The table below covers 10 crystals that contain arsenic. The density, formation energy and volume per atom in it were calculated with PBEsol+D3(BJ), using SIESTA 5.4.2.

```
crystal	structure	density (g/cm³)	formation energy (eV/atom)	volume per atom (Å³)
In4SbAs2P	Amm2	5.5	-0.085	28.659
In3As2P	Imm2	5.4	-0.151	26.933
Ga4SbAs2P	Amm2	5.2	-0.204	23.258
Zn2AsBr	R3m	5.0	-0.232	23.825
Bi4AsTe4Br	C2/m	8.0	-0.254	31.002
Al4SbAs2P	Amm2	3.6	-0.283	23.465
Bi4AsTe2Se2Br	Cm	7.9	-0.302	29.377
Ga3AlAs4	P-43m	4.9	-0.308	22.569
Bi4AsSe4Br	C2/m	7.9	-0.356	27.631
Rb2KAsF6	Fm-3m	3.7	-2.780	17.848
```

So volume per atom and density tend to rise together, and a larger volume per atom generally means a higher density. Not every crystal fits, though. Al4SbAs2P has a volume per atom of 23.465 Å³ against 22.569 Å³ for Ga3AlAs4, but its density, at 3.6 g/cm³, is lower than the 4.9 g/cm³ of Ga3AlAs4. Taking the mean atomic mass in u and dividing it by the volume per atom in Å³ gives the density, once we multiply by 1.6605 to express it in g/cm³.